Results for crystals that contain antimony: minimum optical phonon frequency and bulk modulus

Listed here are the minimum optical phonon frequency and bulk modulus of 10 crystals that contain antimony. Each value was computed with rVV10 in the unnamed plane-wave code.

| crystal | structure | min. optical phonon at Γ (cm⁻¹) | bulk modulus (GPa) |
|---|---|---|---|
| NiSbS3 | C2/m | 58.6 | 61.00 |
| Bi5SbTe7Se2 | P3m1 | 15.3 | 35.47 |
| Sc3GeSbSe7 | P3m1 | 16.6 | 38.68 |
| Tl4BiSb3 | I4/mmm | -83.1 | 37.16 |
| GeSb2Te4 | R-3m | -28.8 | 35.95 |
| InSbS | C2/m | 45.5 | 19.54 |
| Sb4TeSe5 | Cm | 38.5 | 37.31 |
| BiSbTe3 | P2/m | 33.9 | 34.04 |
| Ga4BiSb3 | I4mm | 41.9 | 30.73 |
| Sc2GeSb2Te7 | P3m1 | 18.4 | 37.18 |

Sorting these crystals by bulk modulus gives no clear order in minimum optical phonon frequency. The bulk modulus of Tl4BiSb3 (37.16 GPa) is close to that of Sc2GeSb2Te7 (37.18 GPa). The minimum optical phonon frequency, though, is -83.1 cm⁻¹ for Tl4BiSb3 and 18.4 cm⁻¹ for Sc2GeSb2Te7. Of these crystals, NiSbS3 has the highest minimum optical phonon frequency, at 58.6 cm⁻¹. Tl4BiSb3 has the lowest minimum optical phonon frequency, at -83.1 cm⁻¹. The phonon table gives imaginary frequencies with a minus sign. A structure with such a frequency is not stable in this form.